## Films with (001) faces that contain oxygen: surface energy and mean nearest-neighbour distance

Consider 11 films with (001) faces that contain oxygen. For each of them, surface energy and mean nearest-neighbour distance were calculated with PET-OMat-S+D3(BJ), using UPET 0.3.1, and the results are collected in the table.

| crystal | crystal structure | film | surface energy (J/m²) | mean nearest-neighbour distance (Å) |
|---|---|---|---|---|
| TiO2(001) | Pbcn | 7.3 Å | 1.52 | 1.8602 |
| ZrGeO4(001) | I4_1/a | 7.9 Å | 1.21 | 1.8456 |
| GaBiO3(001) | Pcca | 5.0 Å | 1.12 | 2.0446 |
| CaSnO3(001) | Pnma | 5.6 Å | 1.36 | 2.0774 |
| TaNO(001) | P2_1/c | 10.1 Å | 2.20 | 1.9753 |
| Zn2CuAs2O8(001) | P-1 | 6.3 Å | 0.43 | 1.7719 |
| MgTa2O6(001) | P4_2/mnm | 13.8 Å | 2.34 | 1.9365 |
| MgO(001) | rock salt | 10.5 Å | 1.37 | 2.1040 |
| ZrTiO4(001) | P2/c | 5.2 Å | 1.21 | 1.9085 |
| SnO2(001) | rutile | 8.0 Å | 2.14 | 2.0235 |
| HfVO4(001) | P2_1 | 5.0 Å | 2.66 | 1.9474 |

The surface energy ranges from 0.43 J/m² for Zn2CuAs2O8(001) up to 2.66 J/m² for HfVO4(001). If the crystals are sorted by surface energy, the mean nearest-neighbour distance column does not follow in any clear way.